# Crystals of four elements: elastic constant C12 and transverse speed of sound

We calculate the elastic constant C12 and transverse speed of sound of 9 crystals of four elements with PET-OMat-S+D3(BJ) in UPET, and the following table reports the results.

| crystal | structure | C12 (GPa) | transverse speed of sound (km/s) |
|---|---|---|---|
| Cd3HgSe3S | R3m | 42 | 1.519 |
| ScAlGaN3 | P3m1 | 139 | 5.149 |
| Al2InAs2P | I-4m2 | 33 | 2.901 |
| Cs5SrCaP3 | I-4m2 | 20 | 1.682 |
| CsNaPb2Br6 | P4/mmm | 7 | 1.441 |
| Li2ZrSeO6 | R3 | 60 | 4.377 |
| Sc2AlIn2N5 | R3m | 125 | 4.459 |
| YScInN3 | P3m1 | 108 | 4.008 |
| YScGa2N4 | I-4 | 117 | 2.939 |

As a rule, though not without exception, the crystals with the higher elastic constant C12 also show the higher transverse speed of sound. YScGa2N4 and Li2ZrSeO6 depart from the trend. With an elastic constant C12 of 117 GPa, YScGa2N4 exceeds Li2ZrSeO6 (60 GPa), yet the transverse speed of sound of YScGa2N4, 2.939 km/s, is lower than that of Li2ZrSeO6, 4.377 km/s. Among these crystals, ScAlGaN3 has the highest transverse speed of sound, 5.149 km/s, and CsNaPb2Br6 the lowest, 1.441 km/s.